## Computed ionisation energy, band gap and electron affinity across films that contain hydrogen

All 15 films that contain hydrogen in the table were run with PBE in CP2K, and the columns give ionisation energy, band gap and electron affinity. The crystal structures had been relaxed with PBEsol before these calculations.

```
crystal         crystal structure                              film  ionisation energy (eV)  band gap (eV)  electron affinity (eV)
K4NiPtH4(110)              P4/mmm                            11.4 Å                   2.264            0.2                     2.0
LaH3(110)                   Fm-3m                            11.7 Å                   2.445            0.3                     2.1
BaAlSiH(11-20)               P3m1                             8.6 Å                   3.793            0.5                     3.3
Si2Ge2H(010)                    –  13 Å, H-capped, H at the surface                   4.414            0.5                     3.9
PbHCl(11-20)             P6_3/mmc                             5.9 Å                   4.113            0.6                     3.5
Si3GeH(010)                     –  13 Å, H-capped, H at the surface                   4.473            0.8                     3.7
NaLiH4N2(010)                Fdd2                             6.3 Å                   3.755            2.3                     1.5
GaHO2(010)                   Pnma                             7.4 Å                   6.714            2.6                     4.1
KHS(010)                   P2_1/m                             9.7 Å                   4.884            3.1                     1.8
Rb4HCl3(110)               P4/mmm                             6.5 Å                   3.972            3.1                     0.8
Mg2OsH6(111)                Fm-3m                            15.3 Å                   5.281            3.3                     2.0
CaH2(010)                    Pnma                             5.3 Å                   4.347            3.3                     1.0
BaHCl(100)                 P4/nmm                            10.9 Å                   4.590            3.4                     1.2
Li2HCl(11-20)                R-3m                            15.0 Å                   5.688            3.9                     1.8
AlHO2(010)                   Pnma                             7.1 Å                   6.582            3.9                     2.6
```

Averaged over the 3 crystals that contain silicon, the band gap is 0.6 eV, compared with 2.5 eV for the rest. By and large, the ionisation energy is higher for crystals whose band gap is larger. Not every crystal follows the trend. For BaHCl(100) the band gap is 3.4 eV, larger than the 2.6 eV of GaHO2(010), and still its ionisation energy (4.590 eV) is lower than that of GaHO2(010) (6.714 eV).